Below are the degree of spin polarisation near the Fermi level, net spin moment per atom and Fermi velocity of 6 crystals of two elements. They were calculated with PBE. The program was GPAW 26.7.0. The geometries come from an earlier relaxation with PBEsol, a separate method. The column for mean atomic mass needs no calculation. It is taken from the chemical formula.

| crystal | structure | degree of spin polarisation (%) | mean atomic mass (u) | net moment per atom (μB) | mean Fermi velocity (×10⁵ m/s) |
|---|---|---|---|---|---|
| Co3Ag | Pmmm | 71.5 | 71.17 | 1.2 | 2.778 |
| Ni2Au | I4/mmm | 67.1 | 104.79 | 0.3 | 2.597 |
| Co2Cu | P-3m1 | 53.6 | 60.47 | 1.0 | 3.817 |
| MnFe3 | R-3m | 48.3 | 55.62 | 1.8 | 2.846 |
| Co2Ir | CdI2 type | 17.0 | 103.36 | 1.1 | 3.204 |
| Co3Ir | Cu3Au type | 8.0 | 92.25 | 1.0 | 2.957 |

The net spin moment per atom ranges from 0.3 μB for Ni2Au to 1.8 μB for MnFe3. Where the net spin moment per atom is larger, the mean atomic mass is usually lower. Co2Ir and Co2Cu form an exception. Co2Ir has the larger net spin moment per atom of the two, with 1.1 μB against 1.0 μB. Its mean atomic mass, however, is higher, with 103.36 u against 60.47 u.